## Data for crystals of three elements: degrees of spin polarisation near the Fermi level

This table contains calculated degrees of spin polarisation near the Fermi level for 9 crystals of three elements. Method: r2SCAN. Code: the unnamed code. Mean atomic mass: computed from the formula, independent of the calculations.

\begin{tabular}{lrrr}
\hline
crystal & structure & mean atomic mass (u) & degree of spin polarisation (\%) \\
\hline
TaRuGe2 & Heusler & 106.82 & 6.85 \\
Co5RhMo2 & Amm2 & 73.68 & 18.47 \\
Mn3CdGe2 & P6/mmm & 70.41 & 34.01 \\
Mn6FePd & Pm-3 & 61.49 & 64.43 \\
MnFeCo6 & Fm-3m & 58.05 & 58.99 \\
Fe2SiGe & P2\_1 & 53.10 & 49.32 \\
VAlCo2 & Heusler & 48.95 & 98.26 \\
MoSnO4 & Cmmm & 46.44 & 99.91 \\
TiAl2Co & Heusler & 40.19 & 53.89 \\
\hline
\end{tabular}

Crystals with a higher mean atomic mass tend to have a lower degree of spin polarisation near the Fermi level. An exception is Mn6FePd: its mean atomic mass is higher than that of Fe2SiGe (61.49 u against 53.10 u), yet its degree of spin polarisation near the Fermi level is higher (64.43 % against 49.32 %). VAlCo2 and TiAl2Co also depart from the tendency. VAlCo2 has the higher mean atomic mass (48.95 u against 40.19 u), but its degree of spin polarisation near the Fermi level, 98.26 %, is higher than that of TiAl2Co, 53.89 %. For the 3 members that contain germanium, the mean degree of spin polarisation near the Fermi level is 30.06 %. For all other members it is 65.66 %.